Mean nearest-neighbour distance, ionisation energy, electron affinity and surface energy for a set of films that contain sulfur

Below are the mean nearest-neighbour distance, ionisation energy, electron affinity and surface energy of 6 films that contain sulfur. All values come from PBEsol calculations run in VASP.

| crystal | crystal structure | film | mean nearest-neighbour distance (Å) | ionisation energy (eV) | electron affinity (eV) | surface energy (J/m²) |
|---|---|---|---|---|---|---|
| Li2ScBiS4(010) | C2/m | 5.7 Å | 2.4731 | 5.0 | 4.27 | 0.894 |
| NaInS2(11-20) | R-3m | 5.7 Å | 2.5597 | 4.9 | 3.49 | 0.603 |
| BiSbTe2S(010) | Cm | 6.3 Å | 2.7281 | 4.6 | 4.52 | 0.440 |
| Zn3CdHgS5(11-20) | R3m | 7.8 Å | 2.3286 | 6.0 | 4.23 | 0.341 |
| MgCd3Te2S2(11-20) | R3m | 10.8 Å | 2.5740 | 5.4 | 4.15 | 0.276 |
| TlS(101) | I4/mcm | 5.1 Å | 2.6669 | 4.9 | 3.60 | 0.232 |

With some exceptions, the crystals whose ionisation energy is higher show a smaller mean nearest-neighbour distance. The trend does not hold for MgCd3Te2S2(11-20) and Li2ScBiS4(010). Although MgCd3Te2S2(11-20) has the higher ionisation energy (5.4 eV against 5.0 eV), its mean nearest-neighbour distance is larger: 2.5740 Å against 2.4731 Å. At 6.0 eV, the ionisation energy of Zn3CdHgS5(11-20) is the highest in the set, while BiSbTe2S(010) comes lowest with 4.6 eV.